Calculated maximum zone-centre phonon frequency without LO shift and density of crystals of space group Fm-3m that contain fluorine

The table below lists maximum zone-centre phonon frequency without LO shift and density for 9 crystals of space group Fm-3m that contain fluorine, all calculated with PBEsol in GPAW 26.7.0.

```
crystal	max. phonon at Γ, no LO shift (cm⁻¹)	density (g/cm³)
K2NaAlF6	587.7	3.0
Rb2NaAlF6	561.1	3.9
Cs2NaAlF6	530.7	4.5
Rb2SiF6	720.1	3.5
Cs2NaFeF6	482.6	4.6
Na6Se2ClO8F	869.5	2.8
Cs2SiF6	711.7	3.9
CaMnF6	641.7	2.6
NaPF6	813.1	2.3
```

- Of the crystals listed, Cs2NaFeF6 has the highest density, 4.6 g/cm³, and NaPF6 the lowest, 2.3 g/cm³.
- In most cases, a crystal whose density is higher has a lower maximum zone-centre phonon frequency without LO shift.
- Compared with CaMnF6, Rb2SiF6 has a higher density, 3.5 g/cm³ against 2.6 g/cm³. Even so, its maximum zone-centre phonon frequency without LO shift of 720.1 cm⁻¹ is higher than that of CaMnF6, 641.7 cm⁻¹.
- Also at odds with the tendency is Cs2SiF6 relative to K2NaAlF6. Its density (3.9 g/cm³) is higher than that of K2NaAlF6 (3.0 g/cm³), and still its maximum zone-centre phonon frequency without LO shift (711.7 cm⁻¹) is higher than the value for K2NaAlF6 (587.7 cm⁻¹).
- With each step down the group, the density increases: K2NaAlF6 3.0 g/cm³, Rb2NaAlF6 3.9 g/cm³, Cs2NaAlF6 4.5 g/cm³.
- The 3 crystals that contain caesium have a mean density of 4.3 g/cm³. The others average 3.0 g/cm³.